Results for crystals of space group P-3m1: minimum direct gap and effective electron mass

We calculated the minimum direct gap and effective electron mass of 6 crystals of space group P-3m1 with PBE, running GPAW, and the values are set out in the table below. All structures used here had first been relaxed with rev-vdW-DF2. The mean atomic mass was derived from the formula of each crystal rather than from the calculations.

| crystal | minimum direct gap (eV) | electron mass (mₑ) | mean atomic mass (u) |
|---|---|---|---|
| Sc4GeTe7 | 1.0 | 0.6 | 95.5 |
| Sc2Ge2Te5 | 0.8 | 0.5 | 97.0 |
| CdGe2Cl6 | 2.8 | 0.5 | 52.3 |
| Sc4PbTe7 | 0.9 | 0.8 | 106.7 |
| Ge2Sb2S5 | 0.4 | 0.2 | 61.0 |
| CdGe2Br6 | 2.3 | 0.3 | 81.9 |

As a tendency, the effective electron mass increased along with the mean atomic mass across the table. An exception was found in CdGe2Br6 and CdGe2Cl6. Although the mean atomic mass was higher for CdGe2Br6 (81.9 u) than for CdGe2Cl6 (52.3 u), the effective electron mass of CdGe2Br6 was smaller: 0.3 mₑ against 0.5 mₑ.